**Point defects in crystals that contain selenium compared by distance to the site's neighbours and maximum atomic spin moment**

Below are 15 point defects in crystals that contain selenium with their distance to the site's neighbours and maximum atomic spin moment, all computed with r2SCAN+rVV10 using the unnamed code.

```
crystal      crystal structure                             defect  mean distance to neighbours (Å)  max. spin moment of an atom (μB)
GaSe                  P6_3/mmc         Ni-doped, cell of 32 atoms                           2.3122                               0.8
GeSb2Te2Se2                  –  Bi-doped, sheet, cell of 28 atoms                           2.9679                               0.1
TiSe2                CdI2 type         Mn-doped, cell of 27 atoms                           2.4990                               3.3
MnGa2Se4                   I-4         Ag-doped, cell of 35 atoms                           2.6003                               4.4
V2Mo2Te7Se                P3m1                             25% Fe                           2.6142                               2.6
Bi2SeO2                 I4/mmm         Mo-doped, cell of 25 atoms                           2.1253                               1.7
Ag3SeNO3                   R3c         Bi-doped, cell of 32 atoms                           2.0530                               0.1
GeSe                      Pnma         Mn-doped, cell of 32 atoms                           2.5612                               4.4
Cd2TeSe                  P-4m2          V-doped, cell of 32 atoms                           2.6328                               2.4
Pb6Te2Se3S                P3m1         In-doped, cell of 36 atoms                           2.9885                               0.2
HfSe2                CdI2 type         Re-doped, cell of 54 atoms                           2.5856                               2.0
W4Te3Se5                    Pm         Fe-doped, cell of 24 atoms                           2.5521                               2.7
InCuSe2                  I-42d                             25% Ni                           2.3737                               0.9
GeSn2Se5S                    –                    16.7% In, sheet                           2.7008                               0.1
Sb2Te2Se                  R-3m                           12.5% Ti                           2.7692                               0.8
```

No pattern connecting distance to the site's neighbours and maximum atomic spin moment emerges from this table.